## Band gap, mean nearest-neighbour distance, surface energy and ionisation energy of films with (100) faces that contain oxygen, calculated

This memo covers 13 films with (100) faces that contain oxygen. For each, band gap, mean nearest-neighbour distance, surface energy and ionisation energy were calculated with PBEsol, using VASP 6.6.1.

<table>
<tr><th>crystal</th><th>crystal structure</th><th>film</th><th>band gap (eV)</th><th>mean nearest-neighbour distance (Å)</th><th>surface energy (J/m²)</th><th>ionisation energy (eV)</th></tr>
<tr><td>Al2O3(100)</td><td>C2/m</td><td>17.2 Å</td><td>4.334</td><td>1.790</td><td>0.757</td><td>6.86</td></tr>
<tr><td>LaTaSi2O8(100)</td><td>I-4m2</td><td>10.3 Å</td><td>3.031</td><td>1.732</td><td>0.505</td><td>7.01</td></tr>
<tr><td>In2O3(100)</td><td>Pbcn</td><td>16.0 Å</td><td>0.920</td><td>2.122</td><td>1.154</td><td>5.92</td></tr>
<tr><td>ZrTiO4(100)</td><td>Pmn2_1</td><td>3.9 Å</td><td>4.216</td><td>1.837</td><td>0.448</td><td>7.61</td></tr>
<tr><td>Mg3Zn2O5(100)</td><td>C2/m</td><td>13.0 Å</td><td>0.209</td><td>2.016</td><td>2.607</td><td>4.18</td></tr>
<tr><td>BaSrHf2O6(100)</td><td>I-42m</td><td>5.8 Å</td><td>3.574</td><td>2.091</td><td>1.130</td><td>4.97</td></tr>
<tr><td>GaPO4(100)</td><td>I-4</td><td>4.9 Å</td><td>3.029</td><td>1.582</td><td>0.895</td><td>8.23</td></tr>
<tr><td>SrHf2PbO6(100)</td><td>I-42m</td><td>8.6 Å</td><td>2.916</td><td>2.108</td><td>1.311</td><td>5.72</td></tr>
<tr><td>BaTa2O6(100)</td><td>Pbam</td><td>12.2 Å</td><td>2.657</td><td>2.004</td><td>0.814</td><td>5.87</td></tr>
<tr><td>HfO2(100)</td><td>P4_2/nmc</td><td>5.3 Å</td><td>2.512</td><td>2.064</td><td>1.929</td><td>4.64</td></tr>
<tr><td>NbAlO4(100)</td><td>C2/m</td><td>5.8 Å</td><td>3.681</td><td>1.840</td><td>0.691</td><td>7.58</td></tr>
<tr><td>MgZnO2(100)</td><td>Pmmn</td><td>7.5 Å</td><td>0.596</td><td>2.046</td><td>1.969</td><td>4.76</td></tr>
<tr><td>SrLaGaO4(100)</td><td>I4mm</td><td>7.7 Å</td><td>2.823</td><td>2.109</td><td>1.056</td><td>4.63</td></tr>
</table>

The ionisation energy ranges from 4.18 eV for Mg3Zn2O5(100) to 8.23 eV for GaPO4(100). Sorting by surface energy roughly reverses the order by ionisation energy. A higher surface energy mostly means a lower ionisation energy.

The trend fails for GaPO4(100) and LaTaSi2O8(100). Of the two, GaPO4(100) has the higher surface energy, at 0.895 J/m² against 0.505 J/m². Yet its ionisation energy of 8.23 eV is higher than the 7.01 eV of LaTaSi2O8(100). Compare also SrHf2PbO6(100) with SrLaGaO4(100). The surface energy is higher for SrHf2PbO6(100) (1.311 J/m²) than for SrLaGaO4(100) (1.056 J/m²). The ionisation energy does not follow. It is higher for SrHf2PbO6(100) (5.72 eV) than for SrLaGaO4(100) (4.63 eV). For crystals that contain strontium (3 of them), the average ionisation energy is 5.11 eV. For the others it is 6.27 eV.